The table lists the minimum direct gaps of 19 crystals that contain indium, calculated with PBE0@PBE in GPAW. All structures were first relaxed with r2SCAN. No calculation is needed for the mean atomic mass, which follows from the formula.

```
crystal       structure  mean atomic mass (u)  minimum direct gap (eV)
Al2GaInN4            Cm                  36.8                      3.7
AlInO3             Imma                  38.0                      4.2
Mg2In2CdSiO8         Cm                  39.1                      3.7
Mg2In2O5       P6_3/mmc                  39.8                      3.9
InAlN2            I-42d                  42.5                      3.1
InAlN2           Pna2_1                  42.5                      3.4
AlIn2N3            Imm2                  49.8                      2.2
Ga5InP6            P3m1                  54.1                      2.4
AlGa2In3P6           Cm                  58.1                      2.3
AlIn2P3            Imm2                  58.3                      2.7
InAgW2O8           P2/c                  59.9                      4.8
Rb2InAgCl6        Fm-3m                  60.6                      3.1
GaInP2              R3m                  61.6                      2.1
In2BAsP2           Imm2                  62.9                      1.9
GaIn2AsP2          Imm2                  72.7                      1.8
NaInSe2            R-3m                  73.9                      2.7
AlGa3In2As6          Cm                  76.3                      1.5
In6AsP5            C222                  76.6                      1.6
In5As2P3             Cm                  81.7                      1.4
```

In most cases, the crystal with the higher mean atomic mass has the smaller minimum direct gap. InAgW2O8 and InAlN2 (I-42d) go against this. InAgW2O8 has the higher mean atomic mass (59.9 u against 42.5 u), yet its minimum direct gap is larger: 4.8 eV against 3.1 eV.